### Crystals that contain titanium: calculated density and volume per atom

For 9 crystals that contain titanium, the density and volume per atom were computed with r2SCAN. The program used was VASP 6.6.1. The table summarises the results. The mean atomic mass is included for comparison. It is fixed by the formula and is not a computed result.

| crystal | mean atomic mass (u) | density (g/cm³) | volume per atom (Å³) |
|---|---|---|---|
| ZrTi2O6 (Immm) | 31 | 5.30 | 9.841 |
| YTiAl2O6 (R3) | 29 | 4.63 | 10.274 |
| TiV2WO8 (Pm) | 38 | 6.09 | 10.494 |
| BaSrTi2O6 (Pmm2) | 42 | 5.55 | 12.464 |
| Hf2TiVO8 (Cm) | 49 | 6.17 | 13.086 |
| Ti4AlSiC2 (P-6m2) | 34 | 4.20 | 13.381 |
| Ti5NiPd2Si8 (Pm) | 46 | 5.32 | 14.356 |
| LaTiTeO2 (P4/mmm) | 69 | 6.15 | 18.698 |
| Ti2VWS8 (Cmm2) | 49 | 4.32 | 18.799 |

Of the crystals in the table, Ti2VWS8 has the largest volume per atom, 18.799 Å³, and ZrTi2O6 has the smallest, 9.841 Å³. When we compare volume per atom and mean atomic mass, we find that the two tend to rise together: a larger volume per atom mostly goes with a higher mean atomic mass. The trend does not hold for Ti4AlSiC2 and BaSrTi2O6. Although the volume per atom of Ti4AlSiC2 is larger (13.381 Å³ compared with 12.464 Å³), its mean atomic mass of 34 u is lower than the 42 u of BaSrTi2O6. The crystals LaTiTeO2 and Ti2VWS8 agree closely in volume per atom (18.698 Å³ against 18.799 Å³) but differ markedly in mean atomic mass (69 u against 49 u).